This entry collects gap between filled and empty levels, maximum atomic spin moment and distance to the site's neighbours for 6 point defects in crystals that contain zinc. The values come from r2SCAN calculations carried out in VASP 6.6.1.

| crystal | crystal structure | defect | gap between filled and empty levels (eV) | max. spin moment of an atom (μB) | mean distance to neighbours (Å) |
|---|---|---|---|---|---|
| ZnCdO2 | R3m | Ag-doped, cell of 28 atoms | 0.00 | 0.3 | 2.2027 |
| MgZnO2 | Pmmn | 12.5% Na | 0.00 | 0.1 | 2.2393 |
| ZnO | zinc blende | 6.25% N | 0.00 | 0.3 | 1.9357 |
| MgZn2O3 | R3 | Cu-doped, cell of 24 atoms | 0.51 | 0.7 | 1.9811 |
| Mg4ZnO5 | C2/m | Ag-doped, cell of 30 atoms | 0.54 | 0.4 | 2.2512 |
| Rb2ZnNiCl6 | P-3m1 | Ba-doped, cell of 30 atoms | 0.02 | 1.4 | 3.4648 |

There is a broad tendency for the gap between filled and empty levels and the maximum atomic spin moment to rise together, with some exceptions. Ag-doped Mg4ZnO5 and Ba-doped Rb2ZnNiCl6 run against this trend. The gap between filled and empty levels of Ag-doped Mg4ZnO5 is larger (0.54 eV versus 0.02 eV), while its maximum atomic spin moment is smaller (0.4 μB versus 1.4 μB).